Below are band gap, density and volume per atom of 10 crystals that contain oxygen. The values come from r2SCAN calculations run in VASP. Mean atomic mass follows directly from composition and needs no calculation.

| crystal | structure | band gap (eV) | density (g/cm³) | volume per atom (Å³) | mean atomic mass (u) |
|---|---|---|---|---|---|
| TiSiO4 | Cmc2_1 | 4.6 | 1.89 | 20.52 | 23 |
| KNaO | half-Heusler | 2.3 | 2.39 | 18.09 | 26 |
| Ba4ZrHfTi2O12 | I4/mmm | 2.2 | 6.68 | 13.75 | 55 |
| Mg2SO | P4/mmm | 4.0 | 2.92 | 13.75 | 24 |
| TiNbPb2O6 | P4/mmm | 0.0 | 8.43 | 12.83 | 65 |
| Sr2HfRuO6 | P4/mbm | 0.0 | 7.17 | 12.75 | 55 |
| KRu2BiO6 | P4/mmm | 0.0 | 7.51 | 12.08 | 55 |
| V2Zn3O8 | Cmce | 3.0 | 4.89 | 11.13 | 33 |
| AsO2 | P4_2/mnm | 0.0 | 5.44 | 10.87 | 36 |
| MgZnCu2O4 | Pmmm | 0.0 | 6.23 | 9.35 | 35 |

Crystals with a larger band gap mostly have a lower density. Ba4ZrHfTi2O12 and AsO2 break the pattern. Band gap: 2.2 eV for Ba4ZrHfTi2O12, 0.0 eV for AsO2. Density: 6.68 g/cm³ for Ba4ZrHfTi2O12, 5.44 g/cm³ for AsO2, so the density of Ba4ZrHfTi2O12 is higher.